### Table of density, formation energy and mean nearest-neighbour distance for crystals of space group P3m1

The table below lists density, formation energy and mean nearest-neighbour distance for 11 crystals of space group P3m1, calculated with rVV10 in the unnamed code. The mean atomic mass needs no calculation, since it follows from the formula of each crystal.

| crystal | density (g/cm³) | mean atomic mass (u) | formation energy (eV/atom) | mean nearest-neighbour distance (Å) |
|---|---|---|---|---|
| Ta2W2Te5S3 | 8.422 | 122.0 | −0.36 | 2.670 |
| GaGe2BiTe5 | 6.423 | 118.0 | −0.14 | 2.983 |
| Ta2W2Te4SeS3 | 8.389 | 117.9 | −0.42 | 2.639 |
| WMo3Te4Se4 | 7.532 | 108.2 | −0.33 | 2.656 |
| Ga3InGeTe7 | 6.115 | 107.5 | −0.15 | 2.897 |
| SbAs5Te7Se2 | 5.909 | 103.2 | −0.03 | 2.905 |
| Sn2TeSe2S | 5.458 | 92.5 | −0.15 | 2.815 |
| Ga4TeSe3 | 4.904 | 80.4 | −0.48 | 2.524 |
| MoSnSe2S2 | 5.425 | 72.8 | −0.35 | 2.612 |
| GeSn5C4 | 6.217 | 71.4 | 0.76 | 2.274 |
| Al3Ga3Sb2N4 | 4.970 | 49.1 | −0.38 | 2.162 |

The largest mean nearest-neighbour distance in the table belongs to GaGe2BiTe5 (2.983 Å), the smallest to Al3Ga3Sb2N4 (2.162 Å). There is a tendency for mean nearest-neighbour distance and mean atomic mass to go up together, with some exceptions. Compare SbAs5Te7Se2 and Ta2W2Te5S3: mean nearest-neighbour distance 2.905 Å and 2.670 Å, mean atomic mass 103.2 u and 122.0 u. Here the crystal with the larger mean nearest-neighbour distance has the lower mean atomic mass, against the trend. Sn2TeSe2S likewise does not follow the pattern when set beside Ta2W2Te4SeS3. With 2.815 Å against 2.639 Å, its mean nearest-neighbour distance is larger, while its mean atomic mass is lower: 92.5 u for Sn2TeSe2S and 117.9 u for Ta2W2Te4SeS3. A pair close in mean nearest-neighbour distance but not in mean atomic mass is Ta2W2Te4SeS3 and MoSnSe2S2: mean nearest-neighbour distance 2.639 Å and 2.612 Å, mean atomic mass 117.9 u and 72.8 u.